### Density, effective hole mass and mean nearest-neighbour distance, crystals that contain chlorine

16 crystals that contain chlorine. Columns: density, effective hole mass and mean nearest-neighbour distance. Values calculated with PBEsol, run in GPAW 26.7.0. The mean atomic mass needs no calculation and is given from the formula.

```
crystal        structure  mean atomic mass (u)  density (g/cm³)  hole mass (mₑ)  mean nearest-neighbour distance (Å)
Cu2AuCl3          Cmc2_1                    72             6.10             1.8                               2.2927
Rb4TiPtCl12        P-3m1                    56             3.45             2.8                               2.5732
NaMgHCl2            P2/m                    24             2.21             1.7                               2.3521
K2NaAsCl6          Fm-3m                    39             2.40             2.2                               2.7164
CsAuBr2Cl             Cm                   105             5.48             0.1                               2.6898
Ba2MgI2Cl4        I4/mmm                    77             3.55             1.3                               2.6704
CsCdBrCl2         P4/mmm                    79             4.44             0.5                               2.8466
CsCu2Cl3            Cmcm                    61             3.97             3.1                               2.4911
Na2HCl              R-3m                    21             1.89             2.0                               2.5812
NaTlCl2           P4/mmm                    75             5.25             0.9                               3.0831
Mg2Ge2N3Cl3           R3                    34             3.76             1.3                               2.1046
Cs2SnPbBr3Cl3       Cmmm                    94             4.22             0.1                               3.0463
RbK2BiCl6          Fm-3m                    59             2.62             1.0                               2.9860
Tl2BrCl             Imma                   131             6.53             0.3                               3.1911
CsRbTlSbCl6        F-43m                    76             3.65             0.1                               2.9196
Ba2NiI2Cl4        I4/mmm                    81             3.93             0.8                               2.5762
```

Averaged over the 4 crystals that contain bromine, the effective hole mass is 0.2 mₑ. Over the rest it is 1.6 mₑ. Where the effective hole mass is larger, the mean atomic mass is mostly lower.

Exception: CsCu2Cl3 has the larger effective hole mass (3.1 mₑ vs 1.7 mₑ for NaMgHCl2), but its mean atomic mass is higher (61 u vs 24 u). Ba2NiI2Cl4 against CsRbTlSbCl6 is a further case. The effective hole mass of Ba2NiI2Cl4 is larger (0.8 mₑ against 0.1 mₑ), while its mean atomic mass, at 81 u, is higher than the 76 u found for CsRbTlSbCl6.